Listed here are 6 elemental crystals with their Fermi velocity, mean nearest-neighbour distance and density of states near the Fermi level. The values come from calculations with BEEF-vdW, run in VASP.

```
crystal  structure  mean Fermi velocity (×10⁵ m/s)  mean nearest-neighbour distance (Å)  DOS within 0.2 eV of the Fermi level (states/eV per atom)
Pd             fcc                            2.62                                 2.81                                                        2.4
Pt             fcc                            3.83                                 2.82                                                        2.0
Ru             hcp                            6.08                                 2.67                                                        0.9
Al             fcc                           14.80                                 2.84                                                        0.4
Ta             bcc                            5.73                                 2.88                                                        1.4
Al             hcp                           14.96                                 2.85                                                        0.4
```

Among the 3 crystals that have the fcc structure, the density of states near the Fermi level averages 1.6 states/eV per atom. The remaining crystals average 0.9 states/eV per atom. A higher density of states near the Fermi level goes, on the whole, with a lower Fermi velocity.